Computed minimum optical phonon frequency, maximum zone-centre phonon frequency without LO shift and mean nearest-neighbour distance for crystals of space group R3m

We computed the minimum optical phonon frequency, maximum zone-centre phonon frequency without LO shift and mean nearest-neighbour distance of 13 crystals of space group R3m at the PBEsol level in VASP, and the table gathers the values.

```json
[
  {"crystal": "InCdBiTe", "min. optical phonon at Γ (cm⁻¹)": 23.4, "max. phonon at Γ, no LO shift (cm⁻¹)": 150.3, "mean nearest-neighbour distance (Å)": 2.8592},
  {"crystal": "AlTlSeS", "min. optical phonon at Γ (cm⁻¹)": 44.5, "max. phonon at Γ, no LO shift (cm⁻¹)": 361.9, "mean nearest-neighbour distance (Å)": 2.6683},
  {"crystal": "Al3GaSb2As2", "min. optical phonon at Γ (cm⁻¹)": 42.4, "max. phonon at Γ, no LO shift (cm⁻¹)": 356.5, "mean nearest-neighbour distance (Å)": 2.5176},
  {"crystal": "Ga4In3As7", "min. optical phonon at Γ (cm⁻¹)": 27.4, "max. phonon at Γ, no LO shift (cm⁻¹)": 262.4, "mean nearest-neighbour distance (Å)": 2.4976},
  {"crystal": "Mg4CdSe2S3", "min. optical phonon at Γ (cm⁻¹)": 32.8, "max. phonon at Γ, no LO shift (cm⁻¹)": 380.8, "mean nearest-neighbour distance (Å)": 2.4825},
  {"crystal": "Ga5SbAs4", "min. optical phonon at Γ (cm⁻¹)": 36.9, "max. phonon at Γ, no LO shift (cm⁻¹)": 262.7, "mean nearest-neighbour distance (Å)": 2.4659},
  {"crystal": "InBSb2", "min. optical phonon at Γ (cm⁻¹)": 34.5, "max. phonon at Γ, no LO shift (cm⁻¹)": 513.8, "mean nearest-neighbour distance (Å)": 2.4259},
  {"crystal": "MgZn3HgS5", "min. optical phonon at Γ (cm⁻¹)": 29.0, "max. phonon at Γ, no LO shift (cm⁻¹)": 389.2, "mean nearest-neighbour distance (Å)": 2.3544},
  {"crystal": "Sc2ZnO4", "min. optical phonon at Γ (cm⁻¹)": 93.5, "max. phonon at Γ, no LO shift (cm⁻¹)": 661.2, "mean nearest-neighbour distance (Å)": 2.0281},
  {"crystal": "Ga2CdO4", "min. optical phonon at Γ (cm⁻¹)": 26.8, "max. phonon at Γ, no LO shift (cm⁻¹)": 669.1, "mean nearest-neighbour distance (Å)": 1.9606},
  {"crystal": "CdSiN2", "min. optical phonon at Γ (cm⁻¹)": 114.5, "max. phonon at Γ, no LO shift (cm⁻¹)": 1064.1, "mean nearest-neighbour distance (Å)": 1.8325},
  {"crystal": "AlB4N5", "min. optical phonon at Γ (cm⁻¹)": 173.5, "max. phonon at Γ, no LO shift (cm⁻¹)": 1245.5, "mean nearest-neighbour distance (Å)": 1.5695},
  {"crystal": "KNO3", "min. optical phonon at Γ (cm⁻¹)": 88.0, "max. phonon at Γ, no LO shift (cm⁻¹)": 1380.6, "mean nearest-neighbour distance (Å)": 1.5673}
]
```

At the top end of the mean nearest-neighbour distance values sits InCdBiTe with 2.8592 Å. At the bottom end is KNO3 with 1.5673 Å. The maximum zone-centre phonon frequency without LO shift and the mean nearest-neighbour distance largely run against each other here: a higher maximum zone-centre phonon frequency without LO shift usually comes with a smaller mean nearest-neighbour distance. AlTlSeS and Ga4In3As7 run against this pattern. AlTlSeS has the higher maximum zone-centre phonon frequency without LO shift (361.9 cm⁻¹ vs. 262.4 cm⁻¹), and still its mean nearest-neighbour distance, 2.6683 Å, is larger than the 2.4976 Å found for Ga4In3As7.